Here are 17 gallium-doped crystals. For each one we give the distance to the site's neighbours and maximum gap near the Fermi level, calculated with HSE06 in the unnamed plane-wave code.

| crystal | crystal structure | defect | mean distance to neighbours (Å) | max. gap near the Fermi level (eV) |
|---|---|---|---|---|
| MgAl2O4 | Cmcm | Ga-doped, cell of 70 atoms | 1.9777 | 6.93 |
| YAl3B4O12 | R32 | Ga-doped, cell of 40 atoms | 1.7600 | 6.77 |
| Sc6TeO12 | R-3 | Ga-doped, cell of 38 atoms | 2.0780 | 5.40 |
| AlBiO3 | R3c | Ga-doped, cell of 40 atoms | 1.9816 | 4.25 |
| CaTiGeO5 | C2/c | Ga-doped, cell of 32 atoms | 1.8355 | 3.42 |
| CN | Pnnm | Ga-doped, cell of 64 atoms | 1.7780 | 3.26 |
| In2Si2O7 | Fd-3m | Ga-doped, cell of 44 atoms | 1.9628 | 3.12 |
| CdAg2SiS4 | Pmn2_1 | Ga-doped, cell of 32 atoms | 2.2760 | 2.13 |
| InAgO2 | R-3m | Ga-doped, cell of 28 atoms | 2.0268 | 1.66 |
| ZnAg2SiTe4 | I-4 | Ga-doped, cell of 40 atoms | 2.6267 | 1.47 |
| In2S3 | R-3c | Ga-doped, cell of 30 atoms | 2.5079 | 1.43 |
| CdCu2GeS4 | Pmn2_1 | Ga-doped, cell of 32 atoms | 2.3466 | 1.22 |
| SiSn6O8 | F-43m | Ga-doped, cell of 30 atoms | 1.8721 | 1.07 |
| MgHg3Te4 | I-42m | Ga-doped, cell of 32 atoms | 2.7159 | 0.65 |
| Zn3P2 | P4_2/nmc | Ga-doped, cell of 40 atoms | 2.4385 | 0.58 |
| InAs | wurtzite | Ga-doped, cell of 36 atoms | 2.5015 | 0.43 |
| BaSi2 | P4_332 | Ga-doped, cell of 24 atoms | 2.5069 | 0.25 |

Crystals with a larger maximum gap near the Fermi level tend to have a smaller distance to the site's neighbours. Take Ga-doped Sc6TeO12 and Ga-doped SiSn6O8. The maximum gap near the Fermi level of Ga-doped Sc6TeO12 is larger, 5.40 eV against 1.07 eV. But its distance to the site's neighbours is larger, 2.0780 Å against 1.8721 Å. Ga-doped MgHg3Te4 has the largest distance to the site's neighbours in the table, at 2.7159 Å. Ga-doped YAl3B4O12 has the smallest distance to the site's neighbours, at 1.7600 Å. The mean distance to the site's neighbours is 1.9368 Å for the 8 crystals that contain oxygen. It is 2.4109 Å for all the others.